## Band gap and effective electron mass of crystals that contain cadmium

This table gathers calculated values of the band gap and effective electron mass for 7 crystals that contain cadmium. All of them come from BLYP+D3 calculations run in SIESTA.

```
crystal       structure  band gap (eV)  electron mass (mₑ)
ZnCdCl4            C2/m          3.618                0.39
CdHgCl4            C2/m          2.453                0.40
CdS              P6_3mc          1.200                0.12
CaZn2CdO4          Amm2          0.976                0.22
Cd12TeSeS10          P1          0.866                0.11
Zn6Cd2TeSeS6         Pm          0.630                0.13
ZnCd2Te3             Cm          0.593                0.05
```

The two properties tend to move together: where the band gap is larger, the effective electron mass is usually larger too. A counterexample appears with ZnCdCl4 and CdHgCl4: with 3.618 eV against 2.453 eV, ZnCdCl4 has the larger band gap, and still its effective electron mass is smaller, at 0.39 mₑ compared with 0.40 mₑ.